Listed are 13 crystals of space group P2/m that contain sulfur with their lattice parameter b, Young's modulus and bulk modulus, each calculated with MACE-MPA-0 in MACE.

| crystal | b (Å) | Young's modulus (GPa) | bulk modulus (GPa) |
|---|---|---|---|
| Pb4Te2SeS | 4.49 | 55 | 41.61 |
| Pb8TeSe6S | 4.42 | 55 | 43.06 |
| Pb4TeSeS2 | 4.39 | 56 | 43.11 |
| Sn4Te2SeS | 4.39 | 53 | 43.31 |
| Pb6SeS5 | 4.28 | 62 | 48.72 |
| Hg4Te2SeS | 4.20 | 37 | 51.68 |
| Ge4Te2SeS | 4.11 | 82 | 56.22 |
| Zn4Te2SeS | 3.87 | 70 | 61.19 |
| NiCuSe2S2 | 3.69 | 70 | 74.14 |
| FeNiS4 | 3.41 | 186 | 125.27 |
| NaCrWS4 | 3.41 | 55 | 45.38 |
| CrAgWS4 | 3.34 | 37 | 44.91 |
| Mg6SO5 | 3.14 | 184 | 120.98 |

A larger lattice parameter b mostly goes with a lower bulk modulus. An exception is Ge4Te2SeS: its lattice parameter b is larger than that of CrAgWS4 (4.11 Å against 3.34 Å), yet its bulk modulus is higher (56.22 GPa against 44.91 GPa). Also contrary to the tendency, Zn4Te2SeS has a larger lattice parameter b than NaCrWS4, 3.87 Å compared with 3.41 Å, while its bulk modulus, at 61.19 GPa, is higher than the 45.38 GPa found for NaCrWS4. For the 9 crystals that contain selenium, the lattice parameter b averages 4.20 Å. The remaining crystals average 3.33 Å.